### Computed formation energy, mean nearest-neighbour distance and minimum optical phonon frequency for crystals of space group I4/m that contain oxygen

This table holds calculated formation energy, mean nearest-neighbour distance and minimum optical phonon frequency for 6 crystals of space group I4/m that contain oxygen, obtained with MACE-MPA-0 in MACE.

```
crystal    formation energy (eV/atom)  mean nearest-neighbour distance (Å)  min. optical phonon at Γ (cm⁻¹)
Ca2NbRuO6                     −2.4961                               2.0978                          −129.49
Sr2NbRuO6                     −2.5154                               2.1426                           −45.10
Ca2TaSbO6                     −2.5916                               2.1179                          −183.11
Ca2TiRuO6                     −2.6090                               2.0611                          −111.02
Sr2ScSbO6                     −2.8615                               2.1416                           −59.87
Zr4HfO10                      −3.4938                               2.2152                            91.68
```

The mean nearest-neighbour distance ranged from 2.0611 Å for Ca2TiRuO6 to 2.2152 Å for Zr4HfO10. Where the mean nearest-neighbour distance was larger, the minimum optical phonon frequency was usually higher too. One exception was Ca2TaSbO6: its mean nearest-neighbour distance was larger than that of Ca2TiRuO6 (2.1179 Å against 2.0611 Å), yet its minimum optical phonon frequency was lower (−183.11 cm⁻¹ against −111.02 cm⁻¹).

The phonon frequencies were tabulated with imaginary values given as negative numbers, so a negative entry marked the structure as not stable in this form.